**Defect formation energy, density of states near the Fermi level and outward shift of the neighbours of point defects in crystals that contain niobium**

Here we compare 9 point defects in crystals that contain niobium. For each one the table gives the defect formation energy, density of states near the Fermi level and outward shift of the neighbours. The values come from PBE calculations in VASP.

| crystal | crystal structure | defect | defect formation energy (eV) | DOS within 0.4 eV of the Fermi level (states/eV per atom) | mean outward shift of neighbours (Å) |
|---|---|---|---|---|---|
| Nb3Pb | Pm-3n | Nb-on-Pb antisite, cell of 32 atoms | -1.1 | 1.006 | -0.05 |
| TiNbAl6 | C2/m | Al vacancy (next to 8 Al, 3 Nb and 1 Ti), cell of 23 atoms | 2.7 | 0.515 | -0.04 |
| TaNbAl6 | P4/mmm | Al vacancy (next to 8 Al and 4 Ta), cell of 31 atoms | 2.1 | 0.298 | -0.03 |
| TaNbC2 | R-3m | Ta-on-Nb antisite, cell of 28 atoms | -0.1 | 0.337 | -0.02 |
| TaNb2C3 | Immm | Ta-on-Nb antisite, cell of 30 atoms | -0.1 | 0.351 | -0.01 |
| NbSnS2 | P6_3/mmc | Nb vacancy, cell of 31 atoms | 5.1 | 0.458 | 0.00 |
| Nb3Ga | Pm-3n | Ga-on-Nb antisite, cell of 32 atoms | 0.4 | 1.052 | 0.03 |
| TiNb2CN2 | P-3m1 | N-on-C antisite, cell of 24 atoms | -0.9 | 0.429 | 0.06 |
| NbRu3O8 | Cmmm | Ru vacancy (site 2 of 2), cell of 23 atoms | 2.4 | 0.661 | 0.07 |

Compare the outward shift of the neighbours with the density of states near the Fermi level. No clear trend links them in this set. The mean density of states near the Fermi level is 0.329 states/eV per atom for the 3 crystals that contain tantalum and 0.687 states/eV per atom for all others. The defects are neutral. Their energies are for atoms exchanged with the pure elements.